## Calculated mean nearest-neighbour distance, surface energy and minimum direct gap for films with (110) faces that contain arsenic

We calculated the mean nearest-neighbour distance, surface energy and minimum direct gap of 11 films with (110) faces that contain arsenic with PBEsol. The runs were done in the unnamed plane-wave code. The table below collects the results.

```json
[
  {"crystal": "In2SbAs(110)", "crystal structure": "I-42d", "film": "13.4 Å", "mean nearest-neighbour distance (Å)": 2.6752, "surface energy (J/m²)": 0.491, "minimum direct gap (eV)": 0.52},
  {"crystal": "InAs(110)", "crystal structure": "zinc blende", "film": "15.1 Å", "mean nearest-neighbour distance (Å)": 2.6229, "surface energy (J/m²)": 0.553, "minimum direct gap (eV)": 0.45},
  {"crystal": "AlGaInAs3(110)", "crystal structure": "C222_1", "film": "16.5 Å", "mean nearest-neighbour distance (Å)": 2.5166, "surface energy (J/m²)": 1.135, "minimum direct gap (eV)": 0.38},
  {"crystal": "Ga3Sb2As(110)", "crystal structure": "Cmc2_1", "film": "12.4 Å", "mean nearest-neighbour distance (Å)": 2.5028, "surface energy (J/m²)": 0.497, "minimum direct gap (eV)": 0.89},
  {"crystal": "CdGeAs2(110)", "crystal structure": "I-42d", "film": "12.6 Å", "mean nearest-neighbour distance (Å)": 2.4695, "surface energy (J/m²)": 0.573, "minimum direct gap (eV)": 0.69},
  {"crystal": "AlAs(110)", "crystal structure": "zinc blende", "film": "6.0 Å", "mean nearest-neighbour distance (Å)": 2.4436, "surface energy (J/m²)": 0.865, "minimum direct gap (eV)": 0.53},
  {"crystal": "GaAlAs2(110)", "crystal structure": "I-42d", "film": "10.0 Å", "mean nearest-neighbour distance (Å)": 2.4373, "surface energy (J/m²)": 0.769, "minimum direct gap (eV)": 1.23},
  {"crystal": "Ga2AsP(110)", "crystal structure": "I-42d", "film": "5.9 Å", "mean nearest-neighbour distance (Å)": 2.3651, "surface energy (J/m²)": 0.836, "minimum direct gap (eV)": 0.51},
  {"crystal": "BeSnAs2(110)", "crystal structure": "I-42d", "film": "4.0 Å", "mean nearest-neighbour distance (Å)": 2.2918, "surface energy (J/m²)": 0.704, "minimum direct gap (eV)": 1.10},
  {"crystal": "Ga3AsN2(110)", "crystal structure": "Cmc2_1", "film": "10.3 Å", "mean nearest-neighbour distance (Å)": 2.0115, "surface energy (J/m²)": 0.913, "minimum direct gap (eV)": 1.39},
  {"crystal": "Mg2As2O7(110)", "crystal structure": "C2/m", "film": "10.2 Å", "mean nearest-neighbour distance (Å)": 1.7515, "surface energy (J/m²)": 0.548, "minimum direct gap (eV)": 3.51}
]
```

- Crystals with a larger minimum direct gap tend to have a smaller mean nearest-neighbour distance. The trend is not strict.
- An exception appears for Ga3Sb2As(110) and Ga2AsP(110). Their minimum direct gaps are 0.89 eV and 0.51 eV, so the minimum direct gap of Ga3Sb2As(110) is larger. Their mean nearest-neighbour distances are 2.5028 Å and 2.3651 Å, so the mean nearest-neighbour distance of Ga3Sb2As(110) is larger.
- The minimum direct gap spans from 0.38 eV for AlGaInAs3(110) to 3.51 eV for Mg2As2O7(110).